**Overview of Fermi velocities in crystals of space group P4/mmm**

Calculated with PBE in FLEUR, the Fermi velocities of 12 crystals of space group P4/mmm are collected in the table below. Structures used here come from an earlier relaxation with PBEsol. No calculation is involved in the mean atomic mass, which is taken from the formula.

```json
[
  {"crystal": "Ti2MnCo", "mean atomic mass (u)": 52, "mean Fermi velocity (×10⁵ m/s)": 2.61},
  {"crystal": "BaPdO2", "mean atomic mass (u)": 69, "mean Fermi velocity (×10⁵ m/s)": 2.75},
  {"crystal": "FeCo3", "mean atomic mass (u)": 58, "mean Fermi velocity (×10⁵ m/s)": 3.21},
  {"crystal": "Ti2MnRh", "mean atomic mass (u)": 63, "mean Fermi velocity (×10⁵ m/s)": 3.35},
  {"crystal": "Ti2MnIr", "mean atomic mass (u)": 86, "mean Fermi velocity (×10⁵ m/s)": 3.86},
  {"crystal": "Hf2ZnSi", "mean atomic mass (u)": 113, "mean Fermi velocity (×10⁵ m/s)": 4.99},
  {"crystal": "NbIr", "mean atomic mass (u)": 143, "mean Fermi velocity (×10⁵ m/s)": 6.24},
  {"crystal": "TaWCN", "mean atomic mass (u)": 98, "mean Fermi velocity (×10⁵ m/s)": 6.48},
  {"crystal": "InSb", "mean atomic mass (u)": 118, "mean Fermi velocity (×10⁵ m/s)": 9.94},
  {"crystal": "ZnPd", "mean atomic mass (u)": 86, "mean Fermi velocity (×10⁵ m/s)": 11.54},
  {"crystal": "ZnPt", "mean atomic mass (u)": 130, "mean Fermi velocity (×10⁵ m/s)": 11.73},
  {"crystal": "InAu", "mean atomic mass (u)": 156, "mean Fermi velocity (×10⁵ m/s)": 13.26}
]
```

Of all entries, InAu has the highest Fermi velocity, at 13.26 ×10⁵ m/s, and Ti2MnCo the lowest, at 2.61 ×10⁵ m/s. Where the Fermi velocity is higher, the mean atomic mass tends to be higher too. Compared with NbIr, ZnPd has the higher Fermi velocity (11.54 ×10⁵ m/s against 6.24 ×10⁵ m/s), yet its mean atomic mass, at 86 u against 143 u, is lower.